The table below lists the Drude plasma energy and density of 16 crystals of space group P4/mmm, all calculated with r2SCAN in the unnamed plane-wave code.

| crystal | Drude plasma energy (eV) | density (g/cm³) |
|---|---|---|
| AlCo2W | 4.8 | 11.375 |
| TiAl3 | 5.3 | 3.312 |
| TiNb2Ru3 | 5.3 | 9.719 |
| NbRuMo2 | 5.9 | 10.242 |
| Zr2CN | 6.2 | 6.892 |
| NbAu3 | 6.3 | 16.248 |
| TiMo5 | 6.5 | 9.327 |
| ZnNi | 6.5 | 8.913 |
| NiCu3 | 6.6 | 9.295 |
| Pd2SiGe | 6.8 | 8.566 |
| LiMg | 7.3 | 1.286 |
| Zn3Ni | 7.4 | 8.243 |
| V3W | 7.4 | 10.052 |
| HfTiN2 | 7.9 | 9.896 |
| InCu2Au | 8.7 | 11.889 |
| InAuSn2 | 8.8 | 9.515 |

In this table, the Drude plasma energy does not rise or fall in any consistent way with the density. TiNb2Ru3 and HfTiN2 have almost the same density, 9.719 g/cm³ and 9.896 g/cm³, yet their Drude plasma energy differs clearly: 5.3 eV against 7.9 eV. Among the 3 crystals that contain gold, the mean Drude plasma energy comes to 7.9 eV, whereas the other crystals average 6.5 eV. For Drude plasma energy, InAuSn2 sits at the upper end of the table with 8.8 eV and AlCo2W at the lower end with 4.8 eV.